# Table of surface energy and mean nearest-neighbour distance for films that contain zinc

Calculations with PET-OMAD-S, carried out in UPET, gave the surface energy and mean nearest-neighbour distance of 15 films that contain zinc shown in the table.

```
crystal           crystal structure    film  surface energy (J/m²)  mean nearest-neighbour distance (Å)
MgZn3HgS5(11-20)                R3m   5.8 Å                  0.458                               2.3016
ZnAl4Pd(100)                   I422   9.3 Å                  1.167                               2.5309
ZnGeO3(11-20)                   R3c  10.1 Å                  1.194                               1.8507
MgZn2CdO4(010)                 Amm2   3.9 Å                  2.648                               1.9428
MgZn2O3(100)                     C2  14.5 Å                  1.220                               1.9409
Zn5SeS4(010)                     Cm   7.7 Å                  0.470                               2.2798
MgZn3O4(11-20)                 P3m1   8.1 Å                  1.149                               1.9189
ZnBeHgTe3(010)                   Cm   8.5 Å                  0.269                               2.4971
Zn3SeS2(11-20)                 P3m1   5.8 Å                  0.485                               2.2896
NaScZn4N4(100)                 P2/m   5.8 Å                  0.744                               2.0478
MgZnO2(100)                  Pmn2_1   8.3 Å                  1.248                               1.9210
ZnBeO2(110)                   I-42d   7.6 Å                  1.258                               1.6772
LiZn(111)                     Fd-3m  10.5 Å                  0.750                               2.5586
Zn2CdSe3(11-20)                P3m1   6.1 Å                  0.373                               2.4293
InGaZnO4(11-20)                 R3m   5.0 Å                  1.232                               1.9382
```

The highest surface energy in the set belonged to MgZn2CdO4(010), at 2.648 J/m², while ZnBeHgTe3(010) had the lowest surface energy, at 0.269 J/m². A tendency was seen for the mean nearest-neighbour distance to be smaller in crystals with a higher surface energy. The trend was broken by ZnAl4Pd(100) and Zn5SeS4(010): although the surface energy was higher for ZnAl4Pd(100) (1.167 J/m²) than for Zn5SeS4(010) (0.470 J/m²), the mean nearest-neighbour distance of ZnAl4Pd(100) was larger, at 2.5309 Å against 2.2798 Å. The 7 crystals that contain oxygen had a mean surface energy of 1.421 J/m², compared with 0.590 J/m² for the remainder. The crystals NaScZn4N4(100) and LiZn(111) had nearly the same surface energy (0.744 J/m² and 0.750 J/m²) but clearly different values of mean nearest-neighbour distance (2.0478 Å and 2.5586 Å).